Band gap and volume per atom of crystals of space group P-3m1 that contain sulfur

The table lists the band gap and volume per atom of 14 crystals of space group P-3m1 that contain sulfur, calculated with LDA in SIESTA 5.4.2.

| crystal | band gap (eV) | volume per atom (Å³) |
|---|---|---|
| As3Se2S | 0.000 | 20.5 |
| P3Se2S | 0.000 | 17.8 |
| Bi3Se2S | 0.000 | 26.2 |
| Ta2ZnS4 | 0.000 | 16.5 |
| Ti3TaS8 | 0.000 | 17.3 |
| Sb3Se2S | 0.000 | 24.4 |
| WMoS4 | 0.653 | 16.8 |
| Al2S3 | 0.801 | 18.0 |
| Bi2SbS3 | 0.000 | 23.6 |
| Al2GaInS6 | 0.744 | 19.5 |
| Ga2SeS2 | 0.000 | 21.5 |
| Mo2SeS3 | 0.476 | 17.7 |
| TaSn2S6 | 0.000 | 20.2 |
| Li2Ag4S3 | 0.000 | 16.4 |

The volume per atom and the band gap show no clear relation in this table.